**Table of density of states near the Fermi level and substitution energy for point defects in crystals that contain oxygen**

This page collects calculated density of states near the Fermi level and substitution energy for 8 point defects in crystals that contain oxygen. The calculations were carried out in VASP at the PBE+D3(BJ) level.

```
crystal  crystal structure                                                              defect  DOS within 0.4 eV of the Fermi level (states/eV per atom)  substitution energy (eV)
CuSnO2                P4mm                                          Al-doped, cell of 32 atoms                                                       0.29                    -4.434
VWO4                 P-6m2                                           F-doped, cell of 24 atoms                                                       0.26                     1.492
SnO                 P4/nmm                                          Al-doped, cell of 32 atoms                                                       0.09                    -1.205
Sn2PbO3             P2_1/m                                          Au-doped, cell of 24 atoms                                                       0.11                     2.909
WMoS2O2              P-6m2  Sb-doped, −1% biaxial strain in the (0001) plane, cell of 24 atoms                                                       0.29                     4.801
PtRhO4                P3m1                                           P-doped, cell of 24 atoms                                                       0.53                     1.696
LiO8                  C2/m                                           N-doped, cell of 36 atoms                                                       0.28                     0.063
NbWO4                P-6m2                                          Al-doped, cell of 24 atoms                                                       0.17                     0.866
```

Among the listed crystals, the density of states near the Fermi level is highest for P-doped PtRhO4, at 0.53 states/eV per atom, and lowest for Al-doped SnO, at 0.09 states/eV per atom. The substitution energy cannot be told from the density of states near the Fermi level here, since no clear relation between the two is found. The 3 crystals that contain tin have a mean density of states near the Fermi level of 0.16 states/eV per atom, the others one of 0.31 states/eV per atom.

The energies listed are for neutral defects. Atoms removed or added are exchanged with the pure elements.